This table contains calculated values of bulk modulus and Young's modulus for 10 crystals that contain zinc. The calculations used SevenNet-l3i5 and were carried out in SevenNet 0.13.0.

| crystal | structure | bulk modulus (GPa) | Young's modulus (GPa) |
|---|---|---|---|
| ZnIn2GeO6 | R-3 | 130 | 152 |
| ZnCuTe2 | P3m1 | 45 | 26 |
| ZnCdGe2O6 | R3 | 110 | 110 |
| LiZnAs | half-Heusler | 53 | 77 |
| ZnCd2HgS4 | Amm2 | 55 | 45 |
| ZnAl2Ga2Pt | R3m | 86 | 44 |
| Zn4TeSeS2 | P-4m2 | 59 | 57 |
| Lu4Zn2CuIr | R-3m | 84 | 69 |
| MgZn2Al2Si3N8 | Pm | 180 | 249 |
| ZnSnAsP | I2_12_12_1 | 59 | 65 |

- The data show a tendency for a higher bulk modulus to go with a higher Young's modulus.
- Compare ZnAl2Ga2Pt (bulk modulus 86 GPa, Young's modulus 44 GPa) with LiZnAs (bulk modulus 53 GPa, Young's modulus 77 GPa). Here the crystal with the higher bulk modulus has the lower Young's modulus.
- Young's modulus ranges from 26 GPa for ZnCuTe2 to 249 GPa for MgZn2Al2Si3N8.